# Calculated mean nearest-neighbour distance and band gap of crystals of space group R-3

Below you will find 9 crystals of space group R-3, together with their mean nearest-neighbour distance and band gap. These numbers were calculated using SIESTA 5.4.2 and LDA. The mean atomic mass in the table is not a result of the calculations. It follows directly from the chemical formula.

| crystal | mean nearest-neighbour distance (Å) | mean atomic mass (u) | band gap (eV) |
|---|---|---|---|
| Pd2PtTe6 | 2.69 | 130.4 | 0.00 |
| TiZnI6 | 2.73 | 109.3 | 0.30 |
| Ba2TaBiO6 | 2.15 | 76.1 | 2.47 |
| TiZnBr6 | 2.50 | 74.1 | 0.93 |
| KSbO3 | 2.12 | 41.8 | 2.65 |
| TiZnCl6 | 2.34 | 40.7 | 1.59 |
| YScO3 | 2.08 | 36.4 | 4.37 |
| YAlO3 | 1.95 | 32.8 | 4.71 |
| Al3GaO6 | 1.85 | 24.7 | 4.96 |

Of the crystals in the table, TiZnI6 has the largest mean nearest-neighbour distance, at 2.73 Å, and Al3GaO6 has the smallest, at 1.85 Å. There is a tendency here: the larger the band gap, the smaller the mean nearest-neighbour distance. It does not hold for every pair. Compared with Pd2PtTe6, TiZnI6 has the larger band gap (0.30 eV against 0.00 eV), yet its mean nearest-neighbour distance of 2.73 Å is larger than the 2.69 Å of Pd2PtTe6. Look at TiZnCl6 2.34 Å, TiZnBr6 2.50 Å, TiZnI6 2.73 Å. Here one element is replaced by the next one down its group each time, and the mean nearest-neighbour distance goes up with every step. Measured band gaps are usually larger than those calculated with LDA.